### Crystals of space group I-42m: mean nearest-neighbour distance and minimum direct gap

None of the values in this table are measured. The mean nearest-neighbour distance and minimum direct gap of these 7 crystals of space group I-42m come from PBEsol+U calculations carried out in SIESTA. The mean atomic mass in the table is not a calculated result. It follows directly from the chemical formula.

```
crystal     mean atomic mass (u)  mean nearest-neighbour distance (Å)  minimum direct gap (eV)
TiAl2PbO6                  40.50                               1.9790                    1.391
BaTiAl2O6                  33.52                               2.0017                    1.960
CaTiAl2O6                  23.79                               1.9376                    1.642
Zr2HfTiSe8                 86.71                               2.5828                    0.410
Zr2HfTiS8                  55.44                               2.4475                    0.733
KLaTi2O6                   36.97                               2.0891                    2.273
SrTiAl2O6                  28.54                               1.9650                    1.784
```

A higher mean atomic mass usually goes with a larger mean nearest-neighbour distance in this table. This is a tendency, and it has exceptions. A counterexample is TiAl2PbO6, which has a higher mean atomic mass than BaTiAl2O6 (40.50 u against 33.52 u) and still a mean nearest-neighbour distance that is smaller (1.9790 Å against 2.0017 Å).